Crystals that contain strontium compared by c-axis lattice thermal conductivity at 300 K and mean nearest-neighbour distance

The table below lists the c-axis lattice thermal conductivity at 300 K and mean nearest-neighbour distance of 14 crystals that contain strontium, all calculated with PET-OMAD-S in UPET.

\begin{tabular}{lrr}
\hline
crystal & c-axis lattice thermal conductivity at 300 K (W/(m K)) & mean nearest-neighbour distance (Å) \\
\hline
SrWO4 (I4\_1/a) & 2.1 & 1.922 \\
SrZn2As2 (P-3m1) & 3.5 & 2.640 \\
SrMg2Bi2 (P-3m1) & 3.8 & 3.024 \\
SrSnB2O6 (R-3) & 4.9 & 1.563 \\
Sr2CaO3 (P-3m1) & 5.6 & 2.488 \\
SrMg2Sb2 (P-3m1) & 5.6 & 2.956 \\
Sr2CaTe3 (P-3m1) & 5.7 & 3.232 \\
Sr2CaS3 (P-3m1) & 5.7 & 2.913 \\
SrZn2P2 (P-3m1) & 6.2 & 2.550 \\
Sr2ZnN2 (I4/mmm) & 6.5 & 2.098 \\
Sr2HgN2 (I4/mmm) & 6.8 & 2.216 \\
Sr2CaSe3 (P-3m1) & 6.9 & 3.027 \\
SrBe2N2 (I4/mcm) & 7.6 & 1.857 \\
SrCN2 (R-3m) & 9.5 & 1.578 \\
\hline
\end{tabular}

As far as this table goes, the c-axis lattice thermal conductivity at 300 K doesn't follow the mean nearest-neighbour distance in any consistent way. At the top end for c-axis lattice thermal conductivity at 300 K is SrCN2 with 9.5 W/(m K). At the bottom is SrWO4 with 2.1 W/(m K). Taking the 4 crystals that contain nitrogen as one group, their mean c-axis lattice thermal conductivity at 300 K is 7.6 W/(m K), while the other crystals average 5.0 W/(m K). Going down the group in Sr2CaO3 5.6 W/(m K), Sr2CaS3 5.7 W/(m K), Sr2CaSe3 6.9 W/(m K), Sr2CaTe3 5.7 W/(m K), the c-axis lattice thermal conductivity at 300 K doesn't follow one direction all the way.